# Worked example: the band gaps of crystals that contain oxygen

Here we look at 15 crystals that contain oxygen. Their band gaps, as listed below, are results of calculations with WC, performed in FLEUR MaX-R8.1. It should be mentioned that the crystal structures were taken from an earlier relaxation with PBEsol. The column of mean atomic masses requires no calculation of this kind, since it is determined by the formula alone.

| crystal | band gap (eV) | mean atomic mass (u) |
|---|---|---|
| SrTiO3 (Amm2) | 1.9 | 37 |
| CuO (rock salt) | 0.0 | 40 |
| ZrO2 (P2_1/c) | 3.6 | 41 |
| MgCdO2 (P3m1) | 0.8 | 42 |
| HfTiO4 (I-4m2) | 2.3 | 48 |
| Ba2TiRuO6 (P4/mmm) | 0.0 | 52 |
| Ni2SeO (P4/mmm) | 0.0 | 53 |
| Ba2TiSnO6 (P4/mmm) | 2.5 | 54 |
| La3Al2BiO9 (P4/mmm) | 0.0 | 55 |
| ZrHfO4 (Pmmn) | 4.2 | 56 |
| Ru2CO (P-6m2) | 0.0 | 58 |
| HfO2 (fluorite) | 3.7 | 70 |
| HfWO4 (P4/mmm) | 0.0 | 71 |
| BaBiBrO2 (I4mm) | 1.8 | 92 |
| La3InO (Pm-3m) | 0.0 | 110 |

The mean atomic mass does not follow the band gap in any clear way here.